Results for crystals of four elements: maximum atomic spin moments

We calculate the maximum atomic spin moments of 11 crystals of four elements with r2SCAN in VASP, and the table below gives the results. All structures have already been relaxed with PBE+U, and we use them as they are. We take the mean atomic mass from the formula, not from the calculations.

| crystal | structure | max. spin moment of an atom (μB) | mean atomic mass (u) |
|---|---|---|---|
| V8Mn3NiO16 | Cm | 4.4 | 31.7 |
| Rb3FeSi2O7 | C2/c | 4.0 | 37.0 |
| VMnFeO6 | P4_2nm | 4.0 | 28.6 |
| Na3Li2FeO4 | Pmn2_1 | 3.9 | 20.3 |
| CsCoMo2O8 | P-1 | 3.1 | 42.6 |
| Li4ZnCr3O8 | R-3m | 2.7 | 23.6 |
| CaYCo4O7 | C2 | 2.7 | 36.7 |
| MgTiCrO5 | P-1 | 2.0 | 25.5 |
| Rb2Na3VO4 | Ibam | 1.8 | 35.5 |
| Na6NiB4O10 | P-1 | 1.7 | 19.0 |
| LiV2BiO7 | P2_1 | 0.0 | 39.1 |

Sorting by maximum atomic spin moment leaves the mean atomic mass without a clear pattern. Of all entries, V8Mn3NiO16 shows the largest maximum atomic spin moment (4.4 μB) and LiV2BiO7 the smallest maximum atomic spin moment (0.0 μB).